### Crystals that contain silicon, with computed longitudinal speed of sound and elastic constant C11

The table below lists the longitudinal speed of sound and elastic constant C11 of 9 crystals that contain silicon, as calculated with PET-OMAD-S in UPET.

| crystal | structure | longitudinal speed of sound (km/s) | C11 (GPa) |
|---|---|---|---|
| SiPb3 | P-4m2 | 2.54 | 48.85 |
| SiO2 | P4_32_12 | 5.23 | 48.72 |
| SrCu2Si2 | I4/mmm | 5.56 | 169.86 |
| LaMg4Si3 | P4/mmm | 5.68 | 103.89 |
| SiO2 | P3_121 | 5.80 | 78.71 |
| HfSiC2 | P-4m2 | 5.81 | 335.64 |
| NbV4Si3 | I4/mcm | 7.39 | 384.95 |
| Si13C | R3 | 8.51 | 185.80 |
| Si3N4 | P6_3/m | 10.94 | 394.87 |

The longitudinal speed of sound ranges from 2.54 km/s for SiPb3 to 10.94 km/s for Si3N4. If the crystals are compared pairwise, the one with the higher longitudinal speed of sound mostly also has the higher elastic constant C11. If SiO2 (P3_121) is compared with SrCu2Si2, the tendency is seen to be reversed. The longitudinal speed of sound of SiO2 (P3_121) (5.80 km/s) is higher than that of SrCu2Si2 (5.56 km/s), whereas its elastic constant C11 (78.71 GPa) is lower than that of SrCu2Si2 (169.86 GPa). A similar longitudinal speed of sound does not guarantee a similar elastic constant C11. For SiO2 (P3_121) and HfSiC2, the longitudinal speed of sound is 5.80 km/s and 5.81 km/s, but the elastic constant C11 is 78.71 GPa and 335.64 GPa.